## Crystals that contain cobalt, calculated net spin moment per atom and volume per atom

The table lists the net spin moment per atom and volume per atom of 11 crystals that contain cobalt, calculated with PBEsol in VASP 6.6.1.

```
crystal       structure  net moment per atom (μB)  volume per atom (Å³)
AlCo2O4          spinel                      0.99                 9.661
V2FeCoNi6Pd6      I-42m                      0.52                12.360
Fe8Co4NiPd3        Pmm2                      1.80                11.718
CoCu6Pt           P-6m2                      0.18                11.830
Co4NiGe           P-6m2                      0.85                10.878
CeCoSi           P4/nmm                      0.40                17.390
La2FeCoO6           P-1                      0.50                11.161
Co5Ni4           I4/mmm                      1.17                10.352
Fe5Co              Cmmm                      2.25                10.953
Ta4CoNi          P4/mmm                      0.17                16.913
Al5Co3Cu4          Cmm2                      0.18                12.781
```

Net spin moment per atom ranges from 0.17 μB for Ta4CoNi to 2.25 μB for Fe5Co. Where the volume per atom is larger, the net spin moment per atom is mostly smaller. An exception: Fe8Co4NiPd3, with volume per atom 11.718 Å³, has a net spin moment per atom of 1.80 μB, while Co4NiGe, with volume per atom 10.878 Å³, has 0.85 μB. So Fe8Co4NiPd3 has the larger volume per atom, but its net spin moment per atom is larger. The trend fails for Fe5Co and AlCo2O4 as well: although Fe5Co has the larger volume per atom of the two (10.953 Å³, compared with 9.661 Å³ for AlCo2O4), its net spin moment per atom of 2.25 μB is larger than the 0.99 μB of AlCo2O4. For the 4 crystals that contain iron, the mean net spin moment per atom is 1.27 μB, against 0.56 μB for the others.